Listed here are 13 crystals of space group I4/mmm together with their static permittivity and volume per atom, as calculated in the unnamed code at the PBEsol level. The mean atomic mass is not a calculated result but follows directly from the formula.

| crystal | mean atomic mass (u) | static relative permittivity | volume per atom (Å³) |
|---|---|---|---|
| Ca2SiO4 | 24.61 | 16.1 | 10.5 |
| Sr2SiO4 | 38.19 | 16.6 | 11.9 |
| Sr2TiO4 | 41.01 | 63.2 | 13.4 |
| SrO2 | 39.87 | 14.7 | 13.6 |
| Sr2CaMgF8 | 32.63 | 13.1 | 13.8 |
| Ba2GeO4 | 58.76 | 27.0 | 14.6 |
| K2MgH4 | 15.22 | 7.7 | 15.3 |
| K2Na3F5 | 24.22 | 12.1 | 15.3 |
| Ba2HfO4 | 73.88 | 35.9 | 16.4 |
| Ba2ZrO4 | 61.41 | 46.3 | 16.6 |
| Li5BrCl4 | 25.64 | 14.0 | 17.0 |
| Na5BrCl4 | 33.67 | 6.4 | 22.8 |
| Cd3Cl4F2 | 57.45 | 13.2 | 26.8 |

Where the static permittivity is higher, the mean atomic mass is usually higher too, although the relation is not strict. Ca2SiO4 and Na5BrCl4 run against this trend. The static permittivity of Ca2SiO4 is higher (16.1 versus 6.4), while its mean atomic mass is lower (24.61 u versus 33.67 u). Likewise, Sr2SiO4 has a higher static permittivity than Cd3Cl4F2 (16.6 and 13.2 respectively), although its mean atomic mass, 38.19 u, is lower than the 57.45 u found for Cd3Cl4F2. Although the static permittivity is nearly equal for Sr2CaMgF8 and Cd3Cl4F2 (13.1 against 13.2), their mean atomic mass differs markedly: 32.63 u against 57.45 u.